## Table: minimum optical phonon frequency and Fermi velocity for crystals of space group P4/mmm

Here we have 9 crystals of space group P4/mmm. For each one the table gives the minimum optical phonon frequency and Fermi velocity. These are calculated values, from PW91 runs in VASP 6.6.1.

| crystal | min. optical phonon at Γ (cm⁻¹) | mean Fermi velocity (×10⁵ m/s) |
|---|---|---|
| Be2PtRu | 106.63 | 4.778 |
| RuMo | 148.33 | 5.894 |
| Nb3W | 105.56 | 5.321 |
| Nb2CuRu | 112.22 | 3.185 |
| Ti2CuRu | 135.52 | 2.598 |
| NbRu | 108.85 | 4.442 |
| RuW | 133.40 | 5.864 |
| Al2CuRu | 131.48 | 6.463 |
| TaRu | 125.96 | 4.790 |

In this table, knowing the Fermi velocity of a crystal tells you little about its minimum optical phonon frequency. The two are not clearly linked.